This table gathers calculated values of distance to the site's neighbours, change in volume per atom and substitution energy for 8 phosphorus-doped crystals that contain sulfur. The calculations used PET-MAD-S 1.6 and were run in UPET 0.3.1.

| crystal | crystal structure | defect | mean distance to neighbours (Å) | change in volume (%) | substitution energy (eV) |
|---|---|---|---|---|---|
| Zn3BeS4 | P3m1 | P-doped, cell of 32 atoms | 2.215 | 0.363 | 2.6 |
| ZnS | wurtzite | P-doped, cell of 36 atoms | 2.285 | 0.433 | 2.3 |
| Cu2ZnSnS4 | I-4 | P-doped, cell of 32 atoms | 2.300 | 0.135 | 1.2 |
| Zn5CdS6 | P3m1 | P-doped, cell of 36 atoms | 2.338 | 0.164 | 2.1 |
| TiSn3Se4S4 | Cm | P-doped, cell of 24 atoms | 2.340 | 5.516 | 2.5 |
| Hg4Se3S | P3m1 | P-doped, cell of 32 atoms | 2.460 | -0.219 | 1.0 |
| Cd3HgSe2S2 | Pmm2 | P-doped, cell of 32 atoms | 2.466 | -0.615 | 1.5 |
| Ba2Ag2CS | P-6m2 | P-doped, cell of 24 atoms | 2.883 | 2.822 | -4.7 |

The substitution energy and the distance to the site's neighbours broadly move in opposite directions: where the substitution energy is higher, the distance to the site's neighbours is mostly smaller. An exception appears for P-doped TiSn3Se4S4 and P-doped Cu2ZnSnS4, where P-doped TiSn3Se4S4 has the higher substitution energy (2.5 eV against 1.2 eV) but a larger distance to the site's neighbours (2.340 Å against 2.300 Å). For the 4 crystals that contain zinc, the distance to the site's neighbours averages 2.284 Å. The other crystals average 2.537 Å. The defects are neutral, and their energies refer to atoms exchanged with the pure elements.